# Calculated substitution energy and distance to the site's neighbours for point defects in crystals that contain aluminium

Listed here are 8 point defects in crystals that contain aluminium with their substitution energy and distance to the site's neighbours. These are calculated values, obtained with MACE-MPA-0+D3(BJ) in MACE 0.3.16, not measurements.

| crystal | crystal structure | defect | substitution energy (eV) | mean distance to neighbours (Å) |
|---|---|---|---|---|
| Al2In2Sb3As | Pmm2 | Cd-doped, cell of 32 atoms | 0.200 | 2.734 |
| Al2Ga4InSb7 | Cm | Zn-doped, cell of 28 atoms | 0.246 | 2.634 |
| Al2Ru | Fddd | Fe-doped, cell of 48 atoms | 1.143 | 2.593 |
| AlGaBAs3 | C222_1 | Hg-doped, cell of 24 atoms | 0.361 | 2.560 |
| MnAlFe2 | Immm | Cd-doped, +0.75% biaxial strain in the (100) plane, cell of 32 atoms | 3.058 | 2.552 |
| GaAlAs2 | P3m1 | Zn-doped, cell of 36 atoms | 0.792 | 2.453 |
| Al2GaInO6 | R3 | Zn-doped, cell of 40 atoms | 5.047 | 2.101 |
| GaAlN2 | Cm | O-doped, cell of 36 atoms | -1.992 | 2.016 |

No clear connection between the distance to the site's neighbours and the substitution energy can be seen in these data. Of the crystals listed, Zn-doped Al2GaInO6 has the highest substitution energy, at 5.047 eV, and O-doped GaAlN2 has the lowest substitution energy, at -1.992 eV. The defects are neutral, and their energies are for atoms exchanged with the pure elements.